Transverse speed of sound, density and Young's modulus, computed for crystals that contain selenium

For 11 crystals that contain selenium, this entry gives transverse speed of sound, density and Young's modulus as obtained from PBEsol calculations in VASP. Such calculations leave open whether every crystal here can be made. Several are known only on paper.

<table>
<tr><th>crystal</th><th>transverse speed of sound (km/s)</th><th>density (g/cm³)</th><th>Young's modulus (GPa)</th></tr>
<tr><td>Ca4SeS3 (Pm-3m)</td><td>3.64</td><td>3.01</td><td>97.34</td></tr>
<tr><td>MgSe2O5 (C2/c)</td><td>2.75</td><td>4.11</td><td>76.40</td></tr>
<tr><td>Al3CuAs2Se2 (P-4m2)</td><td>2.80</td><td>4.24</td><td>86.63</td></tr>
<tr><td>B2SeC (I-42d)</td><td>6.18</td><td>4.80</td><td>421.02</td></tr>
<tr><td>CuBSeS (P-4)</td><td>3.39</td><td>5.08</td><td>149.24</td></tr>
<tr><td>AlGaSe3 (R32)</td><td>2.40</td><td>5.32</td><td>81.10</td></tr>
<tr><td>Cd2TeSe (P-4m2)</td><td>1.59</td><td>5.75</td><td>39.46</td></tr>
<tr><td>Al2Au2SeS3 (C2)</td><td>1.75</td><td>6.21</td><td>50.76</td></tr>
<tr><td>Cd2HgTe2Se (I-4m2)</td><td>1.48</td><td>6.51</td><td>38.86</td></tr>
<tr><td>Cd3SnSe4 (P4/mmm)</td><td>2.05</td><td>6.88</td><td>75.95</td></tr>
<tr><td>ThSeO (P4/nmm)</td><td>2.63</td><td>9.71</td><td>172.04</td></tr>
</table>

The density ranges from 3.01 g/cm³ for Ca4SeS3 to 9.71 g/cm³ for ThSeO. The density and the transverse speed of sound mostly move in opposite directions in this table. ThSeO runs against this tendency: its density of 9.71 g/cm³ is higher than that of Cd2TeSe (5.75 g/cm³), yet its transverse speed of sound, 2.63 km/s, is higher than the 1.59 km/s of Cd2TeSe.